### Electron–phonon coupling constant, volume per atom and phonon-limited resistivity at 300 K for a set of crystals that contain oxygen

The table covers 15 crystals that contain oxygen. Their electron–phonon coupling constant, volume per atom and phonon-limited resistivity at 300 K were not measured but calculated, using r2SCAN as implemented in the unnamed plane-wave code. The column of mean atomic mass was derived from the chemical formula alone and was not calculated.

\begin{tabular}{lrrrrr}
\hline
crystal & structure & electron–phonon coupling λ & volume per atom (Å³) & resistivity from phonons at 300 K (μΩ cm) & mean atomic mass (u) \\
\hline
La3InO & Pm-3m & 0.3 & 26.30 & 25 & 109.51 \\
Lu2Y2O & P4/mmm & 0.8 & 23.44 & 81 & 108.75 \\
La3ZrO & Pm-3m & 0.7 & 26.40 & 54 & 104.79 \\
La3GaO & Pm-3m & 0.4 & 25.13 & 29 & 100.49 \\
La3ScO & Pm-3m & 0.5 & 26.95 & 30 & 95.54 \\
La3AlO & Pm-3m & 0.3 & 25.58 & 23 & 91.94 \\
Ag2O & CdI2 type & 0.5 & 14.20 & 37 & 77.25 \\
Ba2HfTaO6 & Fm-3m & 0.2 & 14.12 & 17 & 73.01 \\
Y3ScO & Pm-3m & 0.8 & 23.18 & 78 & 65.53 \\
Ba2ZrTaO6 & Fm-3m & 0.2 & 14.28 & 16 & 64.28 \\
Ba2TiTaO6 & Fm-3m & 0.2 & 13.29 & 17 & 59.95 \\
CoPdO2 & R-3m & 0.1 & 10.23 & 5 & 49.34 \\
Sc3ZnO & Pm-3m & 0.2 & 16.41 & 24 & 43.25 \\
CuO & P4\_2/mmc & 0.5 & 10.73 & 36 & 39.77 \\
Ti2O & CdI2 type & 0.2 & 12.11 & 20 & 37.24 \\
\hline
\end{tabular}

Lu2Y2O came out with the highest phonon-limited resistivity at 300 K (81 μΩ cm), while CoPdO2 had the lowest (5 μΩ cm). In most pairs of crystals, the one with the larger electron–phonon coupling constant also had the higher phonon-limited resistivity at 300 K. An example that did not follow was La3AlO against Sc3ZnO. The electron–phonon coupling constant was 0.3 for La3AlO and 0.2 for Sc3ZnO, yet the phonon-limited resistivity at 300 K of La3AlO (23 μΩ cm) was lower than that of Sc3ZnO (24 μΩ cm).